## Crystals of four elements and their calculated density, mean nearest-neighbour distance and formation energy

For 13 crystals of four elements, I computed the density, mean nearest-neighbour distance and formation energy with GPAW at the PBEsol level, and the results are collected in the following table. The mean atomic mass follows directly from the formula and does not depend on the calculations.

| crystal | structure | density (g/cm³) | mean nearest-neighbour distance (Å) | mean atomic mass (u) | formation energy (eV/atom) |
|---|---|---|---|---|---|
| Lu4Ag2AuIr | R-3m | 13.27 | 2.924 | 163.1 | -0.62 |
| Sn2Pb2SeS3 | Pm | 6.81 | 2.867 | 103.4 | -0.50 |
| MnCd3As2I2 | P3m1 | 5.21 | 2.608 | 99.5 | -0.12 |
| CoPtSiGe | P4mm | 10.94 | 2.372 | 88.7 | -0.37 |
| CoPtSiGe | Pm | 10.71 | 2.334 | 88.7 | -0.56 |
| AlGaIn4As6 | Cm | 5.31 | 2.517 | 83.8 | -0.25 |
| Ti2NiIrSi2 | Pmn2_1 | 8.18 | 2.425 | 67.1 | -0.95 |
| CuAg2AsS4 | Ama2 | 4.96 | 2.296 | 60.3 | -0.06 |
| HfTi2Ni2Si3 | Pm | 6.95 | 2.375 | 59.5 | -0.51 |
| BaCaRu2O6 | I-42m | 6.58 | 2.093 | 47.6 | -1.82 |
| Ti4AlGaC2 | P-3m1 | 4.80 | 2.279 | 39.0 | -0.79 |
| Si3Ge2SnN8 | Pm | 4.53 | 1.783 | 32.9 | -0.52 |
| Na2TiMoO6 | R3 | 4.22 | 1.938 | 28.6 | -2.35 |

The mean nearest-neighbour distance ranges from 1.783 Å for Si3Ge2SnN8 to 2.924 Å for Lu4Ag2AuIr. The table shows a general trend of higher mean atomic masses in crystals with larger mean nearest-neighbour distances. The tendency does not hold for Ti2NiIrSi2 and CoPtSiGe (Pm). The mean nearest-neighbour distance is 2.425 Å for Ti2NiIrSi2 and 2.334 Å for CoPtSiGe (Pm), so it is larger for Ti2NiIrSi2, whereas the mean atomic mass of Ti2NiIrSi2 (67.1 u) is lower than that of CoPtSiGe (Pm) (88.7 u).